Values of outward shift of the neighbours and maximum shift of a host atom in a set of point defects in crystals that contain bismuth

We calculated the outward shift of the neighbours and maximum shift of a host atom of 10 point defects in crystals that contain bismuth with SevenNet-l3i5+D3(BJ), using SevenNet 0.13.0, and list them in the following table.

```
crystal      crystal structure                                                       defect  mean outward shift of neighbours (Å)  max. shift of a host atom (Å)
Bi2SeO5                   Aem2                   Bi vacancy (site 2 of 3), cell of 31 atoms                                  0.10                          0.659
Bi4Te3S3                   R3m             Bi-on-S antisite (site 3 of 3), cell of 30 atoms                                  0.08                          0.174
BiSb3Te3Se3                R3m  Bi-on-Se antisite (next to 3 Bi and 3 Sb), cell of 30 atoms                                  0.08                          0.129
BiSb3Se6                   R3m            Bi-on-Se antisite (site 6 of 6), cell of 30 atoms                                  0.08                          0.124
Bi2Te2Se                  R-3m                                 Te vacancy, cell of 34 atoms                                  0.05                          0.140
BiSbTe2Se                   P1            Bi-on-Se antisite (3-fold site), cell of 30 atoms                                  0.00                          0.168
ScBiSb2Te6                   –     Bi-on-Te antisite (site 5 of 6), sheet, cell of 20 atoms                                 −0.02                          0.192
BiSbTeSe2                  R3m                          Sb-on-Te antisite, cell of 35 atoms                                 −0.06                          0.096
BiSbTe2                   P3m1                   Bi vacancy (site 1 of 3), cell of 35 atoms                                 −0.08                          0.159
BiSbS3                      C2          S vacancy (next to 1 Bi and 1 Sb), cell of 29 atoms                                 −0.80                          1.425
```

The S vacancy in BiSbS3 sits at the bottom of the outward shift of the neighbours range with −0.80 Å, and the Bi vacancy in Bi2SeO5 at the top with 0.10 Å. Knowing the maximum shift of a host atom of a crystal here says little about its outward shift of the neighbours. The mean outward shift of the neighbours is 0.04 Å among the 6 crystals that contain selenium and −0.21 Å among the rest.